Crystals that contain aluminium compared by band gaps

For 19 crystals that contain aluminium, the band gaps were calculated with evGW0@r2SCAN in VASP. The results are listed in the table below. The structures used here come from an earlier relaxation with PBEsol. The mean atomic mass is not a calculated result. It follows directly from the chemical formula.

<table>
<tr><th>crystal</th><th>structure</th><th>band gap (eV)</th><th>mean atomic mass (u)</th></tr>
<tr><td>AlGaTl2Se4</td><td>I-42m</td><td>1.226</td><td>102.67</td></tr>
<tr><td>AlTlSe2</td><td>I4/mcm</td><td>1.293</td><td>97.33</td></tr>
<tr><td>Al2InBN4</td><td>P3m1</td><td>2.422</td><td>29.45</td></tr>
<tr><td>YAl2InN4</td><td>P3m1</td><td>2.462</td><td>39.21</td></tr>
<tr><td>Al2AsP</td><td>Pmn2_1</td><td>2.516</td><td>39.96</td></tr>
<tr><td>Al2GaInN4</td><td>P3m1</td><td>2.518</td><td>36.82</td></tr>
<tr><td>ScAl2InN4</td><td>P3m1</td><td>2.846</td><td>33.72</td></tr>
<tr><td>NbAlO4</td><td>P2_12_12</td><td>4.129</td><td>30.65</td></tr>
<tr><td>ZnAlGaO4</td><td>Imma</td><td>5.894</td><td>32.30</td></tr>
<tr><td>AlBN2</td><td>P3m1</td><td>5.999</td><td>16.45</td></tr>
<tr><td>MgZnAl2Ga2O8</td><td>Imm2</td><td>6.279</td><td>29.36</td></tr>
<tr><td>MgAlGaO4</td><td>Imma</td><td>6.752</td><td>26.43</td></tr>
<tr><td>Li3AlGa2O6</td><td>C2/m</td><td>7.445</td><td>23.60</td></tr>
<tr><td>Al2O3</td><td>Cmcm</td><td>7.591</td><td>20.39</td></tr>
<tr><td>Al2O3</td><td>I4/mmm</td><td>7.743</td><td>20.39</td></tr>
<tr><td>Na2AlH4ClO4</td><td>P4/nmm</td><td>8.277</td><td>14.70</td></tr>
<tr><td>Li3Al2GaO6</td><td>C2/m</td><td>8.417</td><td>20.04</td></tr>
<tr><td>Al2O3</td><td>R-3c</td><td>9.467</td><td>20.39</td></tr>
<tr><td>LiAlO2</td><td>R-3m</td><td>9.767</td><td>16.48</td></tr>
</table>

In most of the table, where the band gap is larger, the mean atomic mass is lower. Compare Al2O3 (Cmcm) (band gap 7.591 eV, mean atomic mass 20.39 u) with AlBN2 (band gap 5.999 eV, mean atomic mass 16.45 u). The band gap is larger for Al2O3 (Cmcm), but the mean atomic mass is higher, contrary to the tendency.